### Crystals with the spinel structure that contain oxygen and their maximum atomic spin moments

We calculated the maximum atomic spin moments of 6 crystals with the spinel structure that contain oxygen. The method was SCAN. The calculations ran in VASP. The structures used here come from an earlier relaxation with PBEsol. The mean atomic mass is not a result of the calculations. It follows from the formula.

```
crystal  max. spin moment of an atom (μB)  mean atomic mass (u)
LiV2O4                                1.4                    25
NaMo2O4                               2.2                    40
KMo2O4                                2.2                    42
CoNi2O4                               2.3                    34
ZnCr2O4                               2.9                    33
Cr2CoO4                               2.9                    32
```

Compare the mean atomic mass with the maximum atomic spin moment. No clear pattern appears.